**Crystals that contain mercury: density and maximum zone-centre phonon frequency without LO shift**

The table lists the density and maximum zone-centre phonon frequency without LO shift of 16 crystals that contain mercury, calculated with MACE-MPA-0 in MACE.

| crystal | density (g/cm³) | max. phonon at Γ, no LO shift (cm⁻¹) |
|---|---|---|
| HgSO4 (F-43m) | 3.12 | 1044 |
| Zn3HgSe2S2 (Cm) | 5.46 | 293 |
| ZnHgAsBr (R3m) | 5.69 | 218 |
| CuAuHgI4 (P222) | 6.11 | 119 |
| Mg2GaIn2Hg (Pm) | 6.60 | 198 |
| HgSnS2 (R-3m) | 6.92 | 166 |
| Zn3HgO4 (P3m1) | 6.97 | 544 |
| Au2HgGeS4 (I-42m) | 7.06 | 294 |
| AlGaHgO4 (R3m) | 7.25 | 633 |
| Hg2TeSe (P-4m2) | 7.41 | 128 |
| HgSnSe2 (R-3m) | 7.65 | 124 |
| LiHg2Si2 (P4/mbm) | 7.75 | 314 |
| HgPb2Se3 (Immm) | 8.38 | 128 |
| HgSnCO (R3m) | 8.41 | 559 |
| Lu2HgO4 (I4/mmm) | 9.46 | 698 |
| ZrHgN2 (R-3m) | 9.70 | 527 |

Of all entries, ZrHgN2 has the highest density, at 9.70 g/cm³, and HgSO4 the lowest, at 3.12 g/cm³. The maximum zone-centre phonon frequency without LO shift and the density appear to be unrelated for the crystals listed here.